Rhenium vacancies and their calculated outward shift of the neighbours, defect formation energy and maximum shift of a host atom

The table below lists the outward shift of the neighbours, defect formation energy and maximum shift of a host atom of 13 rhenium vacancies, calculated with PBEsol in VASP 6.6.1.

| crystal | crystal structure | defect | mean outward shift of neighbours (Å) | defect formation energy (eV) | max. shift of a host atom (Å) |
|---|---|---|---|---|---|
| ReB2 | P6_3/mmc | Re vacancy, cell of 23 atoms | −0.022 | 6.1 | 0.03 |
| Re | hcp | Re vacancy, cell of 35 atoms | −0.024 | 3.7 | 0.04 |
| Ru3Re | P6_3/mmc | Re vacancy, cell of 23 atoms | −0.009 | 3.8 | 0.04 |
| RuRe | R-3m | Re vacancy, cell of 31 atoms | −0.051 | 3.1 | 0.06 |
| IrRe3 | I4/mmm | Re vacancy (site 2 of 2), cell of 31 atoms | −0.031 | 3.2 | 0.06 |
| AlRe2 | I4/mmm | Re vacancy, cell of 26 atoms | −0.028 | 2.7 | 0.09 |
| ReO3 | ReO3 type | Re vacancy, cell of 31 atoms | 0.100 | 12.1 | 0.10 |
| Ti2ReB2 | P4/mbm | Re vacancy, cell of 29 atoms | −0.004 | 3.7 | 0.10 |
| Re2C | P6_3/mmc | Re vacancy, cell of 23 atoms | 0.011 | 4.7 | 0.11 |
| ReMoTe2S2 | Imm2 | Re vacancy, cell of 23 atoms | −0.122 | 2.4 | 0.19 |
| ReWO6 | P4/mmm | Re vacancy, cell of 31 atoms | 0.055 | 13.2 | 0.22 |
| ReSeS | F-43m | Re vacancy, cell of 23 atoms | −0.030 | 3.1 | 0.26 |
| NbReSi | P-62m | Re vacancy, cell of 26 atoms | −0.180 | 0.9 | 0.37 |

Crystals with a larger outward shift of the neighbours tend to have a higher defect formation energy as well, although the relation is not strict. Compared with the Re vacancy in IrRe3, the Re vacancy in AlRe2 has the larger outward shift of the neighbours (−0.028 Å against −0.031 Å) and nevertheless the lower defect formation energy (2.7 eV against 3.2 eV), contrary to the tendency. Of the crystals in the table, the Re vacancy in ReWO6 has the highest defect formation energy (13.2 eV) and the Re vacancy in NbReSi the lowest (0.9 eV). The defect energies refer to neutral defects, with atoms exchanged with the pure elements.